## Table of computed net spin moments per atom for crystals of space group P3m1

Below we give the net spin moments per atom for 10 crystals of space group P3m1, as calculated with PBEsol in GPAW. The crystal structures come from a prior relaxation with PBE+D3(BJ). Unlike the other columns, the mean atomic mass is not a calculated result. It follows from the formula alone.

| crystal | mean atomic mass (u) | net moment per atom (μB) |
|---|---|---|
| VSnSe2S2 | 65.3 | 0.17 |
| VMoSe2S2 | 61.5 | 0.07 |
| V2Sn3Se2S8 | 58.2 | 0.14 |
| V2SeS3 | 46.2 | 0.20 |
| VSnSeS3 | 57.5 | 0.18 |
| ReMo2S6 | 63.4 | 0.03 |
| NbReW2Se8 | 106.5 | 0.04 |
| VSn4SeS9 | 59.6 | 0.07 |
| VMoSe3S | 69.3 | 0.11 |
| VSnS4 | 49.6 | 0.17 |

The largest net spin moment per atom belongs to V2SeS3 (0.20 μB) and the smallest net spin moment per atom to ReMo2S6 (0.03 μB). A larger net spin moment per atom mostly goes with a lower mean atomic mass in this set. Compared with VSn4SeS9, VSnSe2S2 has a larger net spin moment per atom (0.17 μB against 0.07 μB), yet a higher mean atomic mass (65.3 u against 59.6 u), contrary to the trend. We split the table into the 3 crystals that contain molybdenum and the others. Their mean net spin moment per atom is 0.07 μB and 0.14 μB, respectively.